### Selenium-doped crystals and their gap between filled and empty levels and maximum atomic spin moment

Here we have 8 selenium-doped crystals, and for each one the table lists the gap between filled and empty levels and maximum atomic spin moment, which we calculated with LDA in CP2K 2026.2. One thing to keep in mind: the structures were relaxed beforehand with a different method, r2SCAN.

| crystal | crystal structure | defect | gap between filled and empty levels (eV) | max. spin moment of an atom (μB) |
|---|---|---|---|---|
| KBr | CsCl type | Se-doped, cell of 32 atoms | 0.0 | 0.82 |
| K2BrClO6 | R3m | Se-doped, cell of 40 atoms | 0.2 | 0.26 |
| ScAlN2 | P3m1 | Se-doped, cell of 36 atoms | 0.0 | 0.19 |
| TlCl | Cmcm | Se-doped, cell of 24 atoms | 0.0 | 0.52 |
| MgCN2 | R-3m | Se-doped, cell of 64 atoms | 0.0 | 0.49 |
| LaBr3 | P6_3/m | Se-doped, cell of 24 atoms | 0.4 | 0.79 |
| PbClF | P4/nmm | Se-doped, cell of 24 atoms | 0.1 | 0.81 |
| GaP | zinc blende | Se-doped, cell of 32 atoms | 0.2 | 0.42 |

Gap between filled and empty levels and maximum atomic spin moment don't seem to be connected in any clear way for these crystals. For maximum atomic spin moment, the two ends are Se-doped KBr at 0.82 μB and Se-doped ScAlN2 at 0.19 μB.